### Table of energy above the bulk, mean nearest-neighbour distance, minimum direct gap and layer spacing for sheets that contain tin

The table below lists the energy above the bulk, mean nearest-neighbour distance, minimum direct gap and layer spacing of 7 sheets that contain tin, which I calculated with r2SCAN+D3(BJ)-ATM in the unnamed plane-wave code.

```
crystal        form  energy above the bulk (J/m²)  mean nearest-neighbour distance (Å)  minimum direct gap (eV)  layer spacing (Å)
Sn4Se7S    2 layers                          0.25                                2.674                     1.11               6.25
Sn4Se5S3   3 layers                          0.26                                2.635                     1.15               6.19
Sn2SeS3    3 layers                          0.23                                2.593                     1.28               6.09
SnS2       3 layers                          0.23                                2.570                     2.13               6.01
ZrHfSn2S8  2 layers                          0.25                                2.541                     1.85               5.99
ZnSn3O4    2 layers                          0.37                                2.090                     1.80               4.83
Sn2O3      2 layers                          0.30                                2.072                     2.37               6.68
```

No crystal in the table exceeds Sn2O3 in minimum direct gap (2.37 eV), and none falls below Sn4Se7S (1.11 eV). Sorting the table by minimum direct gap puts most crystals in roughly the reverse order by mean nearest-neighbour distance, so a larger minimum direct gap usually means a smaller mean nearest-neighbour distance. One exception is SnS2: its minimum direct gap is larger than that of ZnSn3O4 (2.13 eV against 1.80 eV), yet its mean nearest-neighbour distance is larger (2.570 Å against 2.090 Å).